## Comparison of films that contain cadmium by electron affinity, ionisation energy and band gap

This entry collects 10 films that contain cadmium. For each one, the electron affinity, ionisation energy and band gap were calculated with LDA, and the runs were done in VASP. Structures were relaxed with r2SCAN first, and the properties were then calculated on those fixed structures with a different method.

```
crystal           crystal structure    film  electron affinity (eV)  ionisation energy (eV)  band gap (eV)
Cd5Te4Se(100)                 I-4m2   9.1 Å                    4.34                   5.525            1.2
Cd3Te2Se(010)                  Imm2  20.2 Å                    4.78                   5.499            0.7
CdTe(11-20)                wurtzite   9.2 Å                    4.12                   5.623            1.5
NaCdSb(010)                    Pnma   4.7 Å                    3.49                   4.072            0.6
Cd2TeSe(110)                 Pmn2_1   8.0 Å                    4.69                   5.592            0.9
Cd3SeS2(010)                   Imm2  12.6 Å                    4.88                   5.987            1.1
Zn2CdSe3(11-20)                P3m1   4.1 Å                    3.94                   6.038            2.1
CdPb4Te4S(11-20)                R3m   8.8 Å                    4.07                   5.013            0.9
BeCdHgSe3(11-20)               P3m1   8.1 Å                    4.64                   5.890            1.2
InCdSbS(11-20)                  R3m  11.0 Å                    4.42                   5.154            0.7
```

At 6.038 eV, Zn2CdSe3(11-20) tops the table in ionisation energy, while NaCdSb(010) sits at the bottom with 4.072 eV. By and large, the band gap and the ionisation energy rise together here: where the band gap is larger, the ionisation energy is usually higher too. The trend does not hold for CdTe(11-20) compared with Cd3SeS2(010). Although CdTe(11-20) has the larger band gap, 1.5 eV against 1.1 eV, its ionisation energy of 5.623 eV is lower than the 5.987 eV of Cd3SeS2(010). A further case is CdPb4Te4S(11-20) compared with Cd3Te2Se(010): CdPb4Te4S(11-20) has a larger band gap, 0.9 eV against 0.7 eV, but an ionisation energy that is lower, 5.013 eV against 5.499 eV. If you separate out the 6 crystals that contain selenium, their mean ionisation energy comes to 5.755 eV. The remaining crystals have a mean of 4.966 eV.